Below are 16 crystals of four elements with their minimum direct gaps. The values come from calculations with PBE, run in Quantum ESPRESSO. The crystal structures used here were relaxed beforehand with PBEsol. The mean atomic mass was not calculated with the other values. It is taken from the formula.

| crystal | structure | minimum direct gap (eV) | mean atomic mass (u) |
|---|---|---|---|
| AlFe2SbO6 | R3 | 0.18 | 36 |
| AlGaSbP | Pmm2 | 0.40 | 62 |
| Cs2CoAuF6 | Fm-3m | 0.54 | 64 |
| Al2Ga2Sb3As | P-4m2 | 0.59 | 79 |
| AlFe2BiO6 | R3 | 0.66 | 44 |
| ScAlFe2O6 | R3 | 0.90 | 28 |
| Y2Sc3AlN6 | Cm | 0.97 | 35 |
| La2ZnSnO6 | P4/mmm | 1.47 | 56 |
| GaInTl2F6 | Fm-3m | 2.04 | 71 |
| Sc2Al2InN5 | R-3m | 2.35 | 33 |
| CsZr2BiO6 | P4/mmm | 2.65 | 62 |
| YScIn2O6 | R3 | 3.04 | 46 |
| LuYAl2O6 | Fm-3m | 3.06 | 41 |
| KLaZr2O6 | P4/mmm | 3.26 | 46 |
| BaCaHf2O6 | Pmm2 | 3.95 | 63 |
| BaCaHf2O6 | P4/mmm | 3.99 | 63 |

At 3.99 eV, the minimum direct gap of BaCaHf2O6 (P4/mmm) is the largest here. The minimum direct gap of AlFe2SbO6, 0.18 eV, is the smallest. In this table, the minimum direct gap does not clearly track the mean atomic mass. The mean minimum direct gap is 0.39 eV for the 3 crystals that contain antimony and 2.22 eV for the rest.